A comparison of band gap and effective electron mass for crystals of three elements

The table below lists the band gap and effective electron mass of 10 crystals of three elements, all of which were calculated with MS2 in GPAW.

```
crystal,band gap (eV),electron mass (mₑ)
TiSiO4 (Cmmm),1.50,0.87
InAlSb2 (P3m1),0.81,0.11
MgBeSe2 (P3m1),3.37,0.25
BeGeAs2 (I-42d),0.98,0.33
NaLi2As (Heusler),1.50,0.30
InBO3 (R-3c),3.23,0.42
HfPdGe (half-Heusler),0.59,0.61
Mg3Te2Se (P3m1),2.54,0.23
YAlO3 (R-3c),5.50,1.05
LiMgAs (half-Heusler),1.65,0.30
```

For these crystals, the effective electron mass and the band gap vary without any clear connection to each other. The 3 crystals that contain oxygen have a mean band gap of 3.41 eV, compared with 1.63 eV for the rest. The band gap ranges from 0.59 eV for HfPdGe, which has the smallest band gap, up to 5.50 eV for YAlO3, which has the largest band gap.